### Computed band gap, electron affinity and ionisation energy of films that contain selenium

Using GPAW 26.7.0 at the HSE06@PBE level, we obtain the band gap, electron affinity and ionisation energy of 11 films that contain selenium, listed in the table. The structures come from a prior relaxation with PBE.

\begin{tabular}{lrrrrr}
\hline
crystal & crystal structure & film & band gap (eV) & electron affinity (eV) & ionisation energy (eV) \\
\hline
PbSeO3(001) & P2\_1/m & 12.8 Å & 4.45 & 2.30 & 6.754 \\
Cd3SeS2(11-20) & P3m1 & 6.4 Å & 2.46 & 3.99 & 6.449 \\
BiSeCl(001) & Pnma & 15.6 Å & 2.33 & 4.17 & 6.497 \\
ZnCd3Se2S2(010) & Cm & 10.4 Å & 2.27 & 4.15 & 6.422 \\
BaSeS(010) & Cc & 7.4 Å & 2.02 & 2.39 & 4.417 \\
SnPb2SeS2(11-20) & P3m1 & 4.3 Å & 2.02 & 3.07 & 5.086 \\
Cd3TeSeS(100) & Imm2 & 6.6 Å & 1.90 & 3.97 & 5.867 \\
CdSe(10-10) & wurtzite & 11.4 Å & 1.84 & 4.42 & 6.266 \\
HgSe(10-10) & P3\_221 & 4.9 Å & 1.60 & 4.24 & 5.840 \\
SnPbSeS(11-20) & R3m & 8.5 Å & 1.48 & 3.40 & 4.880 \\
Ge3TeSeS(010) & Cm & 6.0 Å & 1.06 & 4.26 & 5.325 \\
\hline
\end{tabular}

Among the crystals, PbSeO3(001) reaches the highest ionisation energy with 6.754 eV, while BaSeS(010) shows the lowest ionisation energy with 4.417 eV. The table shows a tendency for the band gap to increase with the ionisation energy. A comparison of HgSe(10-10) and BaSeS(010) runs against this tendency. HgSe(10-10) has the higher ionisation energy of the two (5.840 eV against 4.417 eV), while its band gap (1.60 eV) is smaller than that of BaSeS(010) (2.02 eV). CdSe(10-10) and SnPb2SeS2(11-20) also depart from the tendency. CdSe(10-10) has the higher ionisation energy of the two, at 6.266 eV against 5.086 eV, yet its band gap of 1.84 eV is smaller than the 2.02 eV of SnPb2SeS2(11-20). The mean ionisation energy is 5.492 eV among the 7 crystals that contain sulfur and 6.339 eV among the others.